Table of minimum optical phonon frequency and net spin moment per atom for crystals that contain iron

Listed are 6 crystals that contain iron with their minimum optical phonon frequency and net spin moment per atom, each calculated with r2SCAN in VASP 6.6.1.

```
crystal,structure,min. optical phonon at Γ (cm⁻¹),net moment per atom (μB)
Ba2TaFeO6,Fm-3m,126,0.5
FeNi2Si,Heusler,163,0.9
FeRu2Bi,Heusler,173,1.2
NbFe3,Fm-3m,218,1.5
FeCo2Si,Heusler,263,1.5
AlFe3,Fm-3m,180,1.9
```

A higher minimum optical phonon frequency mostly goes with a larger net spin moment per atom. A counterexample is FeCo2Si, whose minimum optical phonon frequency of 263 cm⁻¹ is higher than the 180 cm⁻¹ of AlFe3, while its net spin moment per atom, 1.5 μB, is smaller than the 1.9 μB found for AlFe3. No crystal in the table exceeds the net spin moment per atom of AlFe3 (1.9 μB), and none falls below that of Ba2TaFeO6 (0.5 μB).